### Computed volume per atom and density, elemental crystals

Included here are 13 elemental crystals, each with its volume per atom and density. The calculations were carried out in the unnamed code at the LDA level.

| crystal | structure | volume per atom (Å³) | density (g/cm³) |
|---|---|---|---|
| Se | P3_121 | 23.0 | 5.70 |
| Li | fcc | 18.9 | 0.61 |
| Ga | P6_3/mmc | 17.2 | 6.75 |
| Cd | bcc | 20.3 | 9.19 |
| Si | bcc | 14.1 | 3.31 |
| Pt | Pm-3m | 17.0 | 19.08 |
| C | hcp | 7.5 | 2.65 |
| Y | hcp | 30.1 | 4.91 |
| La | P6_3/mmc | 32.3 | 7.15 |
| P | Cmce | 17.4 | 2.96 |
| Ca | P6_3/mmc | 38.2 | 1.74 |
| As | Cmcm | 20.2 | 6.17 |
| As | bcc | 17.8 | 6.97 |

Across the set, volume per atom ranges from 7.5 Å³ for C to 38.2 Å³ for Ca. Across these entries, volume per atom does not follow density in any obvious way. To obtain the density, divide the mean atomic mass (in u) by the volume per atom (in Å³) and multiply by 1.6605, which gives the result in g/cm³.